Results: volume per atom and maximum zone-centre phonon frequency without LO shift of crystals that contain zinc

For 8 crystals that contain zinc, the volume per atom and maximum zone-centre phonon frequency without LO shift were computed with r2SCAN+D3(BJ)-ATM using the unnamed plane-wave code, and the results are collected in the following table.

| crystal | volume per atom (Å³) | max. phonon at Γ, no LO shift (cm⁻¹) |
|---|---|---|
| ZnGa2O4 (spinel) | 10.3 | 714.51 |
| TiZnO3 (R-3) | 10.2 | 709.48 |
| ZnSnO3 (R3c) | 11.2 | 706.33 |
| ZnSe (zinc blende) | 22.5 | 208.65 |
| ZnCdSe2 (P-4m2) | 25.3 | 201.65 |
| MgZn3Se4 (P3m1) | 23.3 | 326.03 |
| Zn3CdS4 (P-43m) | 20.7 | 328.23 |
| ZnGeO3 (R-3) | 9.8 | 713.10 |

In general, the maximum zone-centre phonon frequency without LO shift is lower where the volume per atom is larger. A counterexample is ZnGa2O4, whose volume per atom (10.3 Å³) is larger than that of TiZnO3 (10.2 Å³) but whose maximum zone-centre phonon frequency without LO shift (714.51 cm⁻¹) is higher than the value for TiZnO3 (709.48 cm⁻¹).

Of the crystals listed, ZnGa2O4 has the highest maximum zone-centre phonon frequency without LO shift, 714.51 cm⁻¹, and ZnCdSe2 has the lowest maximum zone-centre phonon frequency without LO shift, 201.65 cm⁻¹. Separating the 4 crystals that contain oxygen from the others gives mean maximum zone-centre phonon frequencies without LO shift of 710.86 cm⁻¹ and 266.14 cm⁻¹, respectively.